Table of electron affinity, minimum direct gap and ionisation energy for films that contain phosphorus

Calculations with r2SCAN, carried out in VASP 6.6.1, gave the electron affinity, minimum direct gap and ionisation energy of 15 films that contain phosphorus shown in the table. All crystal structures had been relaxed with PBE before these calculations.

| crystal | crystal structure | film | electron affinity (eV) | minimum direct gap (eV) | ionisation energy (eV) |
|---|---|---|---|---|---|
| Al2InP3(100) | Cmc2_1 | 17.9 Å | 3.9 | 2.4 | 5.888 |
| AlP(10-10) | wurtzite | 16.8 Å | 3.8 | 2.3 | 5.941 |
| AlIn2AsP2(100) | Imm2 | 4.2 Å | 3.5 | 2.3 | 5.745 |
| Ga3In2P5(010) | Cm | 4.0 Å | 3.6 | 2.3 | 5.741 |
| GaAlP2(11-20) | R3m | 7.8 Å | 4.2 | 2.0 | 5.851 |
| Al2GaP3(010) | Imm2 | 17.5 Å | 4.3 | 2.0 | 5.800 |
| Al2PN(11-20) | R3m | 6.9 Å | 3.7 | 1.8 | 5.502 |
| AlInP2(11-20) | R3m | 10.1 Å | 4.3 | 1.7 | 5.693 |
| Ga5As2P3(100) | I-4m2 | 7.9 Å | 4.0 | 1.7 | 5.397 |
| AlIn2As2P(010) | Cm | 8.4 Å | 3.8 | 1.6 | 5.460 |
| AlInAsP(11-20) | R3m | 10.3 Å | 4.2 | 1.5 | 5.413 |
| Al5SbAs3P(010) | Imm2 | 8.2 Å | 4.2 | 1.5 | 5.209 |
| In5As4P(100) | I-4m2 | 6.5 Å | 4.4 | 1.1 | 5.172 |
| AuPS4(100) | I-4 | 9.8 Å | 5.3 | 1.1 | 6.137 |
| Ga5Sb2As2P(100) | Imm2 | 6.3 Å | 4.6 | 0.8 | 5.148 |

- The electron affinity ranged from 3.5 eV for AlIn2AsP2(100) to 5.3 eV for AuPS4(100).
- In most cases, a larger minimum direct gap was accompanied by a smaller electron affinity.
- The trend was broken by GaAlP2(11-20) and AlIn2As2P(010): although the minimum direct gap was larger for GaAlP2(11-20) (2.0 eV) than for AlIn2As2P(010) (1.6 eV), the electron affinity of GaAlP2(11-20) was larger, at 4.2 eV against 3.8 eV.